## Computed electron affinity and band gap of films with (11-20) faces that contain tellurium

Here we have 13 films with (11-20) faces that contain tellurium, and the table gives their electron affinity and band gap as we calculate them with PBE in SIESTA. We don't relax the structures in these runs. That step uses PBEsol, a different method, and happens first.

| crystal | crystal structure | film | electron affinity (eV) | band gap (eV) |
|---|---|---|---|---|
| MnZnTe2(11-20) | R3m | 6.5 Å | 4.36 | 0.2 |
| PdTeSe(11-20) | P3m1 | 3.9 Å | 4.07 | 0.2 |
| Cd2Pb3Te4Se(11-20) | R-3m | 6.6 Å | 4.21 | 0.2 |
| Mn3Cd2Te5(11-20) | R3m | 4.5 Å | 4.08 | 0.5 |
| MnCdTe2(11-20) | P3m1 | 9.0 Å | 4.25 | 0.6 |
| GeTe(11-20) | R3m | 8.3 Å | 3.91 | 0.6 |
| Cd5TeSeS3(11-20) | R3m | 8.5 Å | 3.87 | 1.7 |
| Zn2HgTe2Se(11-20) | P3m1 | 6.4 Å | 3.39 | 1.7 |
| MgZnHgTe3(11-20) | P3m1 | 9.0 Å | 3.48 | 1.8 |
| CdHg2Te3(11-20) | P3m1 | 4.6 Å | 3.27 | 1.9 |
| MgHgTeSe(11-20) | R3m | 4.4 Å | 3.40 | 2.2 |
| Na2Li2TeSe(11-20) | R3m | 9.4 Å | 1.84 | 2.4 |
| MgZnTe2(11-20) | R3m | 4.4 Å | 2.59 | 3.0 |

Averaging the band gap over the 3 crystals that contain magnesium gives 2.3 eV. Over the remaining crystals it gives 1.0 eV. The table shows a clear tendency. Crystals whose electron affinity is larger mostly have a band gap that is smaller. Compare MnCdTe2(11-20) with PdTeSe(11-20). With 4.25 eV against 4.07 eV, MnCdTe2(11-20) has the larger electron affinity, yet its band gap of 0.6 eV comes out larger than the 0.2 eV we find for PdTeSe(11-20).